**Distance to the site's neighbours, change in volume per atom and maximum gap near the Fermi level in a set of point defects in crystals that contain arsenic**

The table below lists the distance to the site's neighbours, change in volume per atom and maximum gap near the Fermi level of 11 point defects in crystals that contain arsenic, as calculated with PBEsol in the unnamed plane-wave code.

| crystal | crystal structure | defect | mean distance to neighbours (Å) | change in volume (%) | max. gap near the Fermi level (eV) |
|---|---|---|---|---|---|
| MgSnAsP | I2_12_12_1 | Bi-doped, cell of 32 atoms | 2.737 | 1.141 | 0.2 |
| Al4SbAs3 | P-42m | 3.12% Si, +1.5% biaxial strain in the (001) plane | 2.470 | −0.359 | 0.5 |
| Al3In3SbAs3P2 | P31m | Sn-doped, cell of 36 atoms | 2.696 | 1.870 | 0.5 |
| BeSnAs2 | I-42d | 10% In | 2.614 | −0.190 | 0.6 |
| Al5GaAs2P4 | P3m1 | 5% Zn | 2.398 | −0.212 | 0.9 |
| AlGaInAsP2 | Cm | Ge-doped, cell of 36 atoms | 2.452 | 0.682 | 0.9 |
| Zn2Si2As3P | C2 | Te-doped, cell of 32 atoms | 2.617 | 2.746 | 0.9 |
| Ga2AsP | Cm | 11.1% Se, −0.75% biaxial strain in the (11-20) plane | 2.518 | 0.501 | 1.0 |
| AlGaAsP | Pm | Si-doped, cell of 48 atoms | 2.387 | 0.393 | 1.1 |
| Al4As3P | Amm2 | 5.56% C | 1.992 | −2.747 | 1.1 |
| LaAsO4 | I4_1/a | P-doped, cell of 60 atoms | 1.562 | −0.650 | 4.1 |

The extremes of the distance to the site's neighbours in this set are Bi-doped MgSnAsP, at 2.737 Å, and P-doped LaAsO4, at 1.562 Å, the former being the largest and the latter the smallest. A larger maximum gap near the Fermi level is usually accompanied by a smaller distance to the site's neighbours in this table. Not every pair follows the trend. Te-doped Zn2Si2As3P, whose maximum gap near the Fermi level is larger than that of Al4SbAs3 with 3.12% Si (0.9 eV versus 0.5 eV), has a distance to the site's neighbours of 2.617 Å, which is larger than the 2.470 Å found for Al4SbAs3 with 3.12% Si.